Table of work function and density of states near the Fermi level for films with (101) faces

The table lists 6 films with (101) faces together with their work function and density of states near the Fermi level. All values were calculated with vdW-DF2 in SIESTA. All crystal structures had been optimized with PBEsol before the calculations.

| crystal | crystal structure | film | work function (eV) | DOS within 0.2 eV of the Fermi level (states/eV per atom) |
|---|---|---|---|---|
| NbVIr2(101) | – | 9 Å, V at the surface | 4.33 | 1.0 |
| NbIr(101) | – | 9 Å, Nb at the surface | 4.34 | 0.9 |
| NbMnIr2(101) | – | 9 Å, Mn at the surface | 4.34 | 0.9 |
| TaNbIr2(101) | – | 9 Å, Ta at the surface | 4.42 | 0.8 |
| Ni2B(101) | I4/mcm | 6.4 Å | 4.92 | 0.6 |
| CuO(101) | P4_2/mmc | 10.1 Å | 5.77 | 0.6 |

Next we compare the density of states near the Fermi level with the work function. Crystals with a higher density of states near the Fermi level mostly have a smaller work function.